The table below holds the density and mean nearest-neighbour distance of 12 crystals that contain hafnium. All values were calculated with PBE in VASP.

| crystal | structure | density (g/cm³) | mean nearest-neighbour distance (Å) |
|---|---|---|---|
| HfTi2SnS8 | C222 | 3.8 | 2.42 |
| MgSc6HfO12 | C2 | 3.9 | 2.00 |
| BaSrHfTiO6 | P4/nmm | 6.7 | 2.17 |
| HfTiC2 | R3m | 7.1 | 2.08 |
| HfSe2 | P2_1/c | 7.9 | 2.66 |
| Zr3Hf2O10 | I4/mmm | 7.9 | 2.20 |
| Hf2InAgO6 | P4/mmm | 8.3 | 2.19 |
| Hf2WSiO8 | P2 | 8.8 | 1.90 |
| HfNb3N4 | Pm-3m | 9.7 | 2.22 |
| Hf4CS2N | P312 | 11.4 | 2.37 |
| Hf6TaC7 | C2/m | 12.9 | 2.29 |
| Hf2Ta5C7 | I4/mmm | 13.8 | 2.24 |

No crystal in the table exceeds the mean nearest-neighbour distance of HfSe2 (2.66 Å), and none falls below that of Hf2WSiO8 (1.90 Å). No clear relation between density and mean nearest-neighbour distance emerges from the table.